Results for crystals of space group P3m1, maximum zone-centre phonon frequency without LO shift, minimum optical phonon frequency, bulk modulus and lattice parameter a

Below, the maximum zone-centre phonon frequency without LO shift, minimum optical phonon frequency, bulk modulus and lattice parameter a of 6 crystals of space group P3m1 are shown. These values were obtained from PBE+D3 calculations in SIESTA.

```
crystal     max. phonon at Γ, no LO shift (cm⁻¹)  min. optical phonon at Γ (cm⁻¹)  bulk modulus (GPa)  a (Å)
Cd2HgTe3                                  153.73                            14.71               37.15   4.66
Zn2TeSe                                   213.28                            38.32               50.12   4.20
Ca2AsCl                                   253.62                            89.17               36.00   4.35
AlGa2InSb4                                316.37                            29.02               46.82   4.44
AlGaSbAs                                  323.60                            49.73               58.35   4.21
AlGaSbP                                   377.17                            60.03               62.83   4.12
```

The bulk modulus and the lattice parameter a tend to move in opposite directions. A higher bulk modulus is mostly found with a smaller lattice parameter a. One exception is Cd2HgTe3 compared with Ca2AsCl: Cd2HgTe3 has the higher bulk modulus of the two (37.15 GPa against 36.00 GPa), yet its lattice parameter a is larger (4.66 Å against 4.35 Å). At the top of the range in lattice parameter a stands Cd2HgTe3, with 4.66 Å. At the bottom stands AlGaSbP, with 4.12 Å.